# Calculated static permittivity, entropy at 298 K and isotopically pure lattice thermal conductivity at 300 K of crystals of two elements

The table lists static permittivity, entropy at 298 K and isotopically pure lattice thermal conductivity at 300 K for 14 crystals of two elements, calculated with PBEsol in Quantum ESPRESSO.

```
crystal	static relative permittivity	entropy at 298 K (J/(K·mol of atoms))	lattice thermal conductivity at 300 K, single isotopes (W/(m K))
K2Se (antifluorite)	6.0	44	2.93
MgO (wurtzite)	6.2	15	105.52
Na2O (antifluorite)	7.3	25	7.97
MgSe (wurtzite)	7.3	33	18.10
SrCl2 (fluorite)	7.8	38	2.78
Li2Se (antifluorite)	7.9	25	11.97
MgTe (wurtzite)	8.0	39	8.89
Li2Te (antifluorite)	8.4	30	9.18
BP (wurtzite)	9.4	10	472.24
BAs (wurtzite)	9.8	16	1029.58
SiC (P6_3mc)	10.5	9	411.62
SrSe (rock salt)	11.4	41	15.95
GeO2 (I4_1/amd)	11.8	16	32.26
MgS (rock salt)	14.8	25	19.34
```

The isotopically pure lattice thermal conductivity at 300 K is highest for BAs (1029.58 W/(m K)) and lowest for SrCl2 (2.78 W/(m K)). A higher isotopically pure lattice thermal conductivity at 300 K mostly goes with a lower entropy at 298 K in this set. The tendency does not hold in every case. Compare SrSe and Na2O: the former has the higher isotopically pure lattice thermal conductivity at 300 K (15.95 W/(m K) against 7.97 W/(m K)), but its entropy at 298 K is higher (41 J/(K·mol of atoms) against 25 J/(K·mol of atoms)).